**Calculated bulk modulus, Young's modulus, formation energy and elastic constant C11 for crystals that contain cadmium**

The table lists the bulk modulus, Young's modulus, formation energy and elastic constant C11 of 15 crystals that contain cadmium, calculated with SevenNet-0 in SevenNet.

```
crystal,bulk modulus (GPa),Young's modulus (GPa),formation energy (eV/atom),C11 (GPa)
In2Cd (antifluorite),39.0,15,0.0025,42.7
Li2InCd (Heusler),27.6,25,-0.2880,31.6
ZnCd4Te4Se (R3m),35.6,28,-0.5025,49.7
ZnCd3Te4 (P-43m),35.3,29,-0.4822,44.1
Cd5S4O (I-4m2),58.0,42,-0.6851,87.2
Ga2Cd3O6 (R3m),117.1,44,-1.3064,125.1
CdSnF4 (R-3m),85.5,45,-2.1768,99.6
CdSiAs2 (I-42d),58.0,48,-0.1361,79.1
Zn3Cd3Se2S4 (P3m1),55.6,50,-0.6826,80.8
CdGeP2 (I-42d),60.9,55,-0.1148,85.6
ZnCd2O3 (P-6m2),112.7,69,-1.0840,138.1
Sc2Zn2CdO6 (R3m),135.3,109,-2.2752,202.3
ZnIn4CdO8 (F-43m),130.6,115,-1.5099,171.1
CdO (rock salt),133.3,119,-1.0451,187.3
TaCdO3 (cubic perovskite),173.4,129,-2.0212,304.7
```

Crystals with a higher elastic constant C11 mostly have a lower formation energy. Not all crystals follow this. CdO has a higher elastic constant C11 than CdSnF4 (187.3 GPa against 99.6 GPa) but a higher formation energy (−1.0451 eV/atom against −2.1768 eV/atom). Likewise, CdGeP2 has a higher elastic constant C11 than ZnCd4Te4Se (85.6 GPa against 49.7 GPa), yet its formation energy is higher, at −0.1148 eV/atom against −0.5025 eV/atom. Averaged over the 7 crystals that contain oxygen, the formation energy is −1.4181 eV/atom. For the others it is −0.5476 eV/atom. At 0.0025 eV/atom, the formation energy of In2Cd is the highest in the table. At −2.2752 eV/atom, that of Sc2Zn2CdO6 is the lowest.